**The elastic constant C12 and lattice parameter a of crystals of space group I4/m that contain sulfur**

In this table you will find 6 crystals of space group I4/m that contain sulfur. I computed their elastic constant C12 and lattice parameter a with PET-OMAD-S, running UPET.

```
crystal    C12 (GPa)   a (Å)
Ti5S4           85.2  9.3578
Sr2MgWS6        44.1  6.5365
Tl2TeS4         -8.1  7.3857
Mg5TeS4         37.2  8.4236
Ba2CaReS6       44.5  6.8644
Sn4S5           27.6  8.7855
```

Here lattice parameter a and elastic constant C12 do not follow each other in any obvious way. At one end of the range in elastic constant C12 stands Ti5S4 with 85.2 GPa, at the other Tl2TeS4 with -8.1 GPa.